Lattice parameter a, Fermi velocity and maximum zone-centre phonon frequency without LO shift calculated for crystals with the Heusler structure that contain platinum

For 6 crystals with the Heusler structure that contain platinum, we calculated the lattice parameter a, Fermi velocity and maximum zone-centre phonon frequency without LO shift with PBE, using CP2K 2026.2. The results are collected in the table below.

```json
[
  {"crystal": "Co2PtGe", "a (Å)": 5.9481, "mean Fermi velocity (×10⁵ m/s)": 2.661, "max. phonon at Γ, no LO shift (cm⁻¹)": 206.36},
  {"crystal": "LiGa2Pt", "a (Å)": 6.1934, "mean Fermi velocity (×10⁵ m/s)": 10.706, "max. phonon at Γ, no LO shift (cm⁻¹)": 339.65},
  {"crystal": "PtWGe2", "a (Å)": 6.2884, "mean Fermi velocity (×10⁵ m/s)": 6.426, "max. phonon at Γ, no LO shift (cm⁻¹)": 186.82},
  {"crystal": "Ti2NbPt", "a (Å)": 6.3678, "mean Fermi velocity (×10⁵ m/s)": 2.741, "max. phonon at Γ, no LO shift (cm⁻¹)": 240.36},
  {"crystal": "LiCd2Pt", "a (Å)": 6.5677, "mean Fermi velocity (×10⁵ m/s)": 10.126, "max. phonon at Γ, no LO shift (cm⁻¹)": 294.40},
  {"crystal": "LiIn2Pt", "a (Å)": 6.6334, "mean Fermi velocity (×10⁵ m/s)": 10.941, "max. phonon at Γ, no LO shift (cm⁻¹)": 282.90}
]
```

As a rule, though not without exceptions, the crystals with the higher maximum zone-centre phonon frequencies without LO shift also show the higher Fermi velocities. An example that departs from the trend is Co2PtGe. Its maximum zone-centre phonon frequency without LO shift of 206.36 cm⁻¹ lies above the 186.82 cm⁻¹ of PtWGe2, yet its Fermi velocity is lower: 2.661 ×10⁵ m/s against 6.426 ×10⁵ m/s.

The 3 crystals that contain lithium have a mean maximum zone-centre phonon frequency without LO shift of 305.65 cm⁻¹, the others one of 211.18 cm⁻¹. Among these crystals, LiGa2Pt has the highest maximum zone-centre phonon frequency without LO shift, 339.65 cm⁻¹, and PtWGe2 the lowest, 186.82 cm⁻¹.